Crystals of space group P3m1: formation energy and density

Each row is one of 14 crystals of space group P3m1. The columns give the formation energy and density. These were calculated in CP2K 2026.2 with PBE.

```
crystal      formation energy (eV/atom)  density (g/cm³)
TiAl                            -0.1044              3.7
Si3Ge5                           0.0273              4.1
MnZnSO                          -1.0771              4.2
CaTiSeO2                        -2.4173              4.3
Zn3Cd5SeS7                      -0.6885              4.5
Si2Ge3Sn3                        0.1601              4.7
Ga2InBAs4                       -0.0133              5.1
In3Sb2As                        -0.1585              5.3
NbVBC                           -0.5221              6.5
CsAu3PCl                        -0.3902              6.7
TiCo6Si3Ge3                     -0.3162              7.2
ZrHfSO                          -1.8503              8.9
TaVN2                           -0.9314              9.1
NiCuRu2                          0.1133             10.4
```

The formation energy is highest for Si2Ge3Sn3 (0.1601 eV/atom) and lowest for CaTiSeO2 (-2.4173 eV/atom). In this table, the formation energy does not follow the density in any clear way. The mean formation energy is -1.7816 eV/atom for the crystals that contain oxygen. There are 3 of them. The mean for all other crystals is -0.2567 eV/atom.